Here we compare 6 crystals that contain niobium. We calculate their bulk modulus and mean nearest-neighbour distance with AM05, using VASP. The mean atomic mass does not come from the calculations. It follows from the formula.

| crystal | structure | bulk modulus (GPa) | mean atomic mass (u) | mean nearest-neighbour distance (Å) |
|---|---|---|---|---|
| Nb3W | Fm-3m | 215 | 115.64 | 2.7969 |
| NbMo | CsCl type | 234 | 94.43 | 2.7626 |
| HfNbC2 | P4/mmm | 290 | 73.85 | 2.2496 |
| NbW3 | Fm-3m | 291 | 161.11 | 2.7482 |
| NbC | rock salt | 323 | 52.46 | 2.2203 |
| NbN | rock salt | 334 | 53.46 | 2.2029 |

Crystals with a higher bulk modulus mostly have a smaller mean nearest-neighbour distance. The tendency fails for NbW3 against HfNbC2: the bulk modulus of NbW3 is higher (291 GPa versus 290 GPa), and still its mean nearest-neighbour distance is larger (2.7482 Å versus 2.2496 Å). The bulk modulus ranges from 215 GPa for Nb3W to 334 GPa for NbN. For HfNbC2 and NbW3, the bulk modulus is almost equal at 290 GPa and 291 GPa, whereas the mean nearest-neighbour distance comes to 2.2496 Å and 2.7482 Å.